For 11 point defects in crystals that contain nitrogen, the defect formation energy, maximum shift of a host atom, density of states near the Fermi level and outward shift of the neighbours were computed with PBEsol using Quantum ESPRESSO, and the results are given in the table.

| crystal | crystal structure | defect | defect formation energy (eV) | max. shift of a host atom (Å) | DOS within 0.4 eV of the Fermi level (states/eV per atom) | mean outward shift of neighbours (Å) |
|---|---|---|---|---|---|---|
| Zr3HfN4 | R-3m | Hf vacancy, cell of 31 atoms | 3.3 | 0.11 | 0.3 | 0.108 |
| TiTaNbN3 | Pmm2 | Ta vacancy, cell of 23 atoms | 3.0 | 0.14 | 0.3 | 0.107 |
| TaNb2N3 | P-6m2 | Nb vacancy, cell of 23 atoms | 4.1 | 0.12 | 0.3 | 0.086 |
| ZrTi5N6 | P-3m1 | Ti vacancy (site 1 of 3), cell of 47 atoms | 4.1 | 0.09 | 0.4 | 0.077 |
| Zr2HfCN2 | P3m1 | N vacancy (next to 6 Zr), cell of 23 atoms | 3.4 | 0.06 | 0.3 | 0.055 |
| Al2InPN2 | P3m1 | N vacancy (next to 3 Al and 1 In), cell of 23 atoms | 3.0 | 0.36 | 0.2 | 0.054 |
| Sc2InBiN4 | P4/mmm | Bi vacancy, cell of 31 atoms | 0.1 | 0.12 | 0.1 | 0.046 |
| Hf3InN4 | Pm-3m | In vacancy, cell of 31 atoms | -3.4 | 0.08 | 0.2 | 0.035 |
| ZrHf3Ti2N6 | P2/m | Zr-on-Hf antisite (site 1 of 2), cell of 24 atoms | 0.0 | 0.03 | 0.4 | 0.032 |
| HfTiN2 | P4/mmm | Hf-on-Ti antisite, +2% biaxial strain in the (001) plane, cell of 32 atoms | -0.3 | 0.07 | 0.4 | 0.016 |
| Ti2SnBrN3 | P4/mmm | N vacancy (5-fold site), cell of 27 atoms | 1.7 | 0.76 | 0.4 | -0.025 |

- Of the crystals listed, the Hf vacancy in Zr3HfN4 has the largest outward shift of the neighbours, at 0.108 Å, and the N vacancy in Ti2SnBrN3 has the smallest, at -0.025 Å.
- There is a general tendency for the defect formation energy to be higher when the outward shift of the neighbours is larger.
- Compared with the N vacancy in Ti2SnBrN3, the In vacancy in Hf3InN4 has a larger outward shift of the neighbours (0.035 Å versus -0.025 Å) but a lower defect formation energy (-3.4 eV versus 1.7 eV), contrary to the general pattern.

Defect energies here are for neutral defects, with atoms exchanged with the pure elements.